# Lattice parameter a, density of states near the Fermi level, Fermi velocity and density in a set of crystals of the CsCl type

All of the numbers in the following table come from calculations with HSE06, run in VASP 6.6.1. They give the lattice parameter a, density of states near the Fermi level, Fermi velocity and density of 6 crystals of the CsCl type.

```
crystal  a (Å)  DOS within 0.2 eV of the Fermi level (states/eV per atom)  mean Fermi velocity (×10⁵ m/s)  density (g/cm³)
SnTe     3.864                                                      0.545                            8.52              7.1
AuPd     3.198                                                      0.368                            6.96             15.4
TiSi     3.085                                                      0.956                            3.42              4.3
PtRu     3.072                                                      0.785                            6.83             17.0
CdO      2.896                                                      0.181                            1.40              8.8
MnSi     2.747                                                      0.645                            6.21              6.7
```

Of all the crystals listed, SnTe has the largest lattice parameter a (3.864 Å) and MnSi the smallest (2.747 Å). There is a clear trend between the Fermi velocity and the lattice parameter a. On the whole, the crystals with a higher Fermi velocity also show a larger lattice parameter a. An exception can be found in PtRu and TiSi. With 6.83 ×10⁵ m/s, PtRu has a higher Fermi velocity than TiSi with 3.42 ×10⁵ m/s, yet its lattice parameter a (3.072 Å) is smaller than the lattice parameter a of TiSi (3.085 Å).